## Crystals that contain boron: band gaps

For 10 crystals that contain boron, band gaps were calculated with LAK, using VASP. The crystal structures were relaxed beforehand with rev-vdW-DF2. The mean atomic mass follows directly from the composition and was not calculated.

```
crystal    structure  mean atomic mass (u)  band gap (eV)
AlBN2           C2/m                  16.5          3.772
B2PN            P3m1                  16.7          0.000
AlBN2            R32                  16.5          2.313
AlBN2           P3m1                  16.5          2.652
InBN2           P3m1                  38.4          0.346
AlBN2           Pmm2                  16.5          3.477
Al3B3SbN5       Amm2                  25.4          0.000
InBAsN          P3m1                  53.6          0.000
AlBN2           Pmmn                  16.5          4.325
AlBAs2          C2/m                  46.9          0.000
```

- Where the mean atomic mass is higher, the band gap is usually smaller.
- Compare InBN2 and B2PN: the mean atomic mass is higher for InBN2 (38.4 u, against 16.7 u), but the band gap is larger (0.346 eV, against 0.000 eV).
- 7 crystals here contain aluminium. Their band gap averages 2.363 eV, against 0.115 eV for the others.
- A similar mean atomic mass need not mean a similar band gap. AlBN2 (C2/m) has 16.5 u and 3.772 eV, B2PN has 16.7 u and 0.000 eV.